Table of densities of states near the Fermi level for crystals that contain copper

The densities of states near the Fermi level given here for 7 crystals that contain copper came from LAK calculations run in VASP. The structures used here had first been relaxed with r2SCAN. The mean atomic mass was worked out from the formula and was not part of the computed results.

| crystal | structure | mean atomic mass (u) | DOS within 0.2 eV of the Fermi level (states/eV per atom) |
|---|---|---|---|
| V3Cu2 | I4/mmm | 56 | 0.673 |
| Nb3Cu2 | I4/mmm | 81 | 0.571 |
| ZnCuSe2 | R3m | 72 | 0.485 |
| Al4CoCuPt2 | Cmmm | 78 | 0.375 |
| LaCu2Ge2 | I4/mmm | 82 | 0.270 |
| AlCuW | Imma | 91 | 0.263 |
| Cu3Ag3Sn2 | P-6m2 | 94 | 0.248 |

Of all entries, V3Cu2 had the highest density of states near the Fermi level, at 0.673 states/eV per atom, and Cu3Ag3Sn2 the lowest, at 0.248 states/eV per atom. A higher density of states near the Fermi level tended to go with a lower mean atomic mass in this table. Nb3Cu2 and ZnCuSe2 did not fit this. The density of states near the Fermi level of Nb3Cu2 was higher (0.571 states/eV per atom against 0.485 states/eV per atom), but its mean atomic mass, 81 u, was higher than the 72 u of ZnCuSe2.